### Table of mean nearest-neighbour distance and maximum zone-centre phonon frequency without LO shift, crystals of three elements

For 11 crystals of three elements, the mean nearest-neighbour distance and maximum zone-centre phonon frequency without LO shift were calculated with PBE using the unnamed plane-wave code. The results are collected in the following table.

\begin{tabular}{lrrr}
\hline
crystal & structure & mean nearest-neighbour distance (Å) & max. phonon at Γ, no LO shift (cm⁻¹) \\
\hline
LaPO4 & I4\_1/amd & 1.72 & 980.0 \\
In2MoO6 & P4\_2/mnm & 1.98 & 765.5 \\
Li2PdO2 & Immm & 1.97 & 586.0 \\
CsTe2O6 & Fd-3m & 2.14 & 526.6 \\
Cs3FeF6 & Fm-3m & 2.35 & 480.4 \\
HfTiS4 & P-4m2 & 2.48 & 374.5 \\
Al2SbAs & R3m & 2.54 & 345.7 \\
TiZnIr2 & Heusler & 2.65 & 237.2 \\
RbZn4As3 & P4/mmm & 2.69 & 217.0 \\
Rb5AgSe3 & P-62m & 3.10 & 146.1 \\
Hg2BiBr & R-3m & 3.11 & 74.0 \\
\hline
\end{tabular}

On the whole, the mean nearest-neighbour distance is smaller where the maximum zone-centre phonon frequency without LO shift is higher, though the tendency is not strict. In2MoO6 and Li2PdO2 run against this tendency. In2MoO6 has the higher maximum zone-centre phonon frequency without LO shift of the two (765.5 cm⁻¹ against 586.0 cm⁻¹), yet its mean nearest-neighbour distance is larger (1.98 Å against 1.97 Å). Hg2BiBr shows the largest mean nearest-neighbour distance, 3.11 Å, whereas LaPO4 shows the smallest, 1.72 Å.